This table collects 11 crystals that contain nitrogen. Their band gaps were calculated with PySCF at the revPBE level. Structure relaxation was done in an earlier step, using PBE. Keep in mind that the mean atomic mass comes from the chemical formula, not from the calculations.

```
crystal            band gap (eV)  mean atomic mass (u)
Y3Sc4InN8 (Pm)             0.534                  42.1
Al2GaInN4 (P3m1)           1.258                  36.8
TaN (rock salt)            0.000                  97.5
TaNbN2 (P-6m2)             0.000                  75.5
Y3Sc4AlN8 (Pm)             0.306                  36.6
GaInAsN (P3m1)             0.000                  68.4
HfN (rock salt)            0.000                  96.2
GaN (zinc blende)          1.590                  41.9
ScN (P6_3/mmc)             0.500                  29.5
BN (wurtzite)              5.387                  12.4
Y3Sc4GaN8 (Pm)             0.414                  39.3
```

Along Y3Sc4AlN8 0.306 eV, Y3Sc4GaN8 0.414 eV, Y3Sc4InN8 0.534 eV, where one element descends its group, the band gap climbs steadily from one member to the next. The band gap mostly runs against the mean atomic mass: when the mean atomic mass is higher, the band gap is usually smaller.

One exception is Y3Sc4InN8. Its mean atomic mass is higher than that of Y3Sc4AlN8 (42.1 u against 36.6 u), yet its band gap is larger (0.534 eV against 0.306 eV). GaN and ScN form another exception. The mean atomic mass of GaN is 41.9 u and that of ScN is 29.5 u, so GaN has the higher mean atomic mass of the two. Its band gap, however, is larger: 1.590 eV for GaN against 0.500 eV for ScN.